So far, 11 crystals that contain zirconium have been calculated with PBEsol in Quantum ESPRESSO, and their formation energy, mean nearest-neighbour distance and density are listed in the table.

```
crystal               formation energy (eV/atom)  mean nearest-neighbour distance (Å)  density (g/cm³)
ZrHfSiPbO8 (I-4m2)                        −2.595                                1.879             7.11
Ba2Zr2Co3O8 (I4/mmm)                      −1.915                                2.086             6.31
ZrO2 (rutile)                             −3.477                                2.098             5.36
ZrHfTiRuN4 (Pm)                           −1.375                                2.131             9.42
BaZr3O6 (P4/mmm)                          −2.811                                2.198             6.06
SrZr2PbO6 (Fm-3m)                         −2.925                                2.239             6.73
Zr5HfN6 (P-6m2)                           −1.926                                2.269             8.49
Zr2Hf4C5N (Pm)                            −1.187                                2.293            10.95
Zr3InN4 (Pm-3m)                           −1.319                                2.297             7.62
Ca4ZrHf3Te12 (P-1)                        −1.073                                2.904             6.48
Zr3Al (Cu3Au type)                        −0.324                                3.060             6.16
```

Among these crystals, Zr3Al has the highest formation energy (−0.324 eV/atom) and ZrO2 the lowest (−3.477 eV/atom). In general, the mean nearest-neighbour distance is larger where the formation energy is higher, with some exceptions. For Ba2Zr2Co3O8 and SrZr2PbO6, things go the other way: Ba2Zr2Co3O8 leads in formation energy with −1.915 eV/atom against −2.925 eV/atom, but its mean nearest-neighbour distance is smaller, at 2.086 Å compared with 2.239 Å. Another exception concerns ZrHfSiPbO8 and ZrO2. With −2.595 eV/atom against −3.477 eV/atom, ZrHfSiPbO8 has the higher formation energy of the two, but its mean nearest-neighbour distance (1.879 Å) is smaller than that of ZrO2 (2.098 Å). Of the crystals listed, 5 contain oxygen. Their mean formation energy is −2.745 eV/atom, while the remaining ones average −1.201 eV/atom.